Below are 6 point defects in crystals that contain chlorine with their maximum gap near the Fermi level and maximum atomic spin moment. Each value was computed in VASP 6.6.1 at the HSE06 level. Relaxation of the structures preceded these runs and used PBEsol.

```
crystal,crystal structure,defect,max. gap near the Fermi level (eV),max. spin moment of an atom (μB)
LiCl,Immm,"Se-doped, +1.5% biaxial strain in the (110) plane, cell of 54 atoms",4.61,0.498
CsKHCl,P4mm,"Se-doped, cell of 32 atoms",3.97,0.463
Na5BrCl4,R-3m,"H interstitial, cell of 31 atoms",3.12,0.333
CdHClO,P6_3mc,"Ag-doped, cell of 32 atoms",2.50,0.396
SrLa2P2Cl2,Cc,"La vacancy (site 2 of 2), cell of 27 atoms",1.07,0.108
Sr3AsCl3,Pm-3m,"Cl vacancy, cell of 27 atoms",1.00,0.024
```

The maximum gap near the Fermi level is largest for Se-doped LiCl and smallest for the Cl vacancy in Sr3AsCl3. The two values are 4.61 eV and 1.00 eV. In most cases, where the maximum gap near the Fermi level is larger, the maximum atomic spin moment is larger. The trend fails for the H interstitial in Na5BrCl4 against Ag-doped CdHClO. Maximum gap near the Fermi level: 3.12 eV and 2.50 eV. Maximum atomic spin moment: 0.333 μB and 0.396 μB. The maximum atomic spin moment of the H interstitial in Na5BrCl4 is smaller despite the larger maximum gap near the Fermi level.